Calculated ionisation energy, minimum direct gap and electron affinity (method PBE, code SIESTA) are tabulated for 11 films that contain phosphorus. Structure relaxation was done separately, with PBEsol, before these calculations.

```
crystal            crystal structure                    film  ionisation energy (eV)  minimum direct gap (eV)  electron affinity (eV)
Ga2PN(100)                    Pmn2_1                   3.5 Å                    5.44                    2.863                     2.6
Al3In2P5(100)                   Imm2                   4.0 Å                    5.71                    2.079                     3.6
Al2Ga3As2P3(100)                Imm2                   3.9 Å                    5.35                    1.927                     3.5
Al2In3P5(11-20)                  R3m                   8.1 Å                    5.35                    1.669                     4.0
Al3Ga2As4P(100)                I-4m2                   8.0 Å                    5.11                    1.598                     4.0
AlGa2P3(100)                    Imm2                   7.7 Å                    5.40                    1.519                     4.1
AlIn4As3P2(100)                   C2                   9.4 Å                    4.29                    1.111                     3.3
Ga2InP3(010)                    Imm2                   5.9 Å                    5.21                    0.840                     5.0
AlIn4As2P3(11-20)                R3m                   6.2 Å                    5.12                    0.686                     4.5
AlIn4Sb2P3(010)                  R3m                   6.4 Å                    4.91                    0.500                     4.5
Al5P3N2(110)                       –  10 Å, N at the surface                    4.71                    0.364                     4.4
```

Where the minimum direct gap is larger, the ionisation energy is usually higher too. The trend does not hold for Al3Ga2As4P(100) compared with Ga2InP3(010). With a minimum direct gap of 1.598 eV against 0.840 eV, Al3Ga2As4P(100) still has the lower ionisation energy, 5.11 eV against 5.21 eV. Likewise, AlIn4As3P2(100) has a larger minimum direct gap than AlIn4As2P3(11-20) (1.111 eV vs. 0.686 eV) but the lower ionisation energy of the two (4.29 eV vs. 5.12 eV). Splitting the table into the 5 crystals that contain gallium and the rest gives mean minimum direct gaps of 1.749 eV and 1.068 eV.